Results for crystals that contain silicon: density of states near the Fermi level and volume per atom

For 8 crystals that contain silicon, the density of states near the Fermi level and volume per atom were calculated with SOGGA11 using VASP, and the results are given below. The column for mean atomic mass was derived from the chemical formula, not calculated.

| crystal | mean atomic mass (u) | DOS within 0.2 eV of the Fermi level (states/eV per atom) | volume per atom (Å³) |
|---|---|---|---|
| TaWSiC (R3m) | 101 | 0.73 | 14.0 |
| TiWSiC (R3m) | 68 | 0.70 | 13.6 |
| CoPd2W2Si4 (P3m1) | 84 | 0.65 | 15.6 |
| CoPt2W2Si4 (P3m1) | 103 | 0.50 | 16.1 |
| CoNi2W2Si4 (P3m1) | 73 | 0.40 | 14.6 |
| ZrWSiC (R3m) | 79 | 0.32 | 14.9 |
| Si2C (I4_1/amd) | 23 | 0.26 | 12.9 |
| HfWSiC (R3m) | 101 | 0.25 | 14.7 |

The calculated volume per atom was largest for CoPt2W2Si4 (16.1 Å³) and smallest for Si2C (12.9 Å³). As a tendency, the mean atomic mass was higher for crystals with a larger volume per atom. One exception was ZrWSiC: its volume per atom was larger than that of TaWSiC (14.9 Å³ against 14.0 Å³), yet its mean atomic mass was lower (79 u against 101 u). The mean volume per atom was 14.0 Å³ for the 5 crystals that contain carbon, and 15.4 Å³ for the rest. For CoNi2W2Si4 14.6 Å³, CoPd2W2Si4 15.6 Å³, CoPt2W2Si4 16.1 Å³, in which one element moved down its group, the volume per atom went up at every step.